## Crystals that contain indium compared by minimum direct gaps

Calculations with r2SCAN in VASP 6.6.1 give the minimum direct gaps of the 11 crystals that contain indium collected in the table. The crystal structures had been relaxed beforehand with another method, PBEsol. The mean atomic mass is not a result of the calculations. It follows directly from the chemical formula.

```
crystal    structure  mean atomic mass (u)  minimum direct gap (eV)
Y2GaInO6       P-6m2                 45.83                      3.2
Zn2GaInO5   P6_3/mmc                 43.92                      1.8
In2HgS4       spinel                 79.78                      1.3
LiInSn2O6       Pmm2                 45.52                      1.5
Ba2In2O5        Pmm2                 64.92                      2.0
AlGaInN3        P4mm                 42.26                      2.0
La2ScInO6      Fm-3m                 53.36                      3.4
Ga2InN3       I4/mmm                 49.38                      2.0
LiInW2O8        C2/c                 51.45                      3.5
LiInW2O8          P2                 51.45                      3.6
ScAl2InO6     P2_1/c                 30.97                      3.3
```

Ordering the crystals by mean atomic mass does not bring any evident order to their minimum direct gap.